The table holds calculated volume per atom and density. It covers 8 crystals of space group R-3m. The calculations used PET-OMat-S in UPET. Unlike the other columns, the mean atomic mass follows from the formula.

\begin{tabular}{lrrr}
\hline
crystal & mean atomic mass (u) & volume per atom (Å³) & density (g/cm³) \\
\hline
Cu5Pt & 85 & 15.2 & 9.315 \\
TiSnC2 & 48 & 12.0 & 6.616 \\
MnPdO2 & 48 & 12.3 & 6.524 \\
Sc2InB2N5 & 30 & 9.4 & 5.229 \\
BaZnF4 & 46 & 15.7 & 4.898 \\
Si5GeN8 & 23 & 8.7 & 4.424 \\
Mg3ZnO4 & 25 & 9.8 & 4.292 \\
Li4InAgSi2 & 38 & 15.5 & 4.103 \\
\hline
\end{tabular}

In most cases a higher mean atomic mass goes with a higher density. This is a tendency, not a law. An exception: Li4InAgSi2 has a higher mean atomic mass than Si5GeN8 (38 u against 23 u). Its density is lower all the same (4.103 g/cm³ against 4.424 g/cm³). Li4InAgSi2 has heavier atoms than Si5GeN8. Still, Li4InAgSi2 is the less dense crystal. Its atoms take up more room: 15.5 Å³ against 8.7 Å³. That explains the result fully. The density ranges from 4.103 g/cm³ for Li4InAgSi2 to 9.315 g/cm³ for Cu5Pt.